Point defects in crystals that contain carbon: calculated change in volume per atom and distance to the site's neighbours

The following table summarises calculated change in volume per atom and distance to the site's neighbours for 10 point defects in crystals that contain carbon, obtained with r2SCAN in the unnamed plane-wave code.

```
crystal  crystal structure                      defect  change in volume (%)  mean distance to neighbours (Å)
MgCN2             P6_3/mmc  In-doped, cell of 72 atoms                  1.58                            2.347
NbC              rock salt                      3.7% N                 −0.11                            2.295
Ti3AlC               Pm-3m   P-doped, cell of 35 atoms                  3.44                            2.265
Nb3CN2                Amm2                     16.7% V                 −3.16                            2.184
ZrHfC               Pmn2_1  Ti-doped, cell of 24 atoms                 −1.14                            2.184
Hf2CN4               P-3m1  Sn-doped, cell of 28 atoms                  0.70                            2.084
SiC                    R3m                     12.5% B                  2.64                            2.011
SrB2C2              I4/mcm  Ga-doped, cell of 40 atoms                  3.17                            1.843
Si3C                  Imm2                     8.33% B                 −5.78                            1.703
CuCSN                  R3m   B-doped, cell of 52 atoms                 −0.23                            1.261
```

Here the distance to the site's neighbours varies without any evident dependence on the change in volume per atom. Among all entries, the largest change in volume per atom is found for P-doped Ti3AlC and the smallest change in volume per atom for Si3C with 8.33% B, with values of 3.44 % and −5.78 % respectively.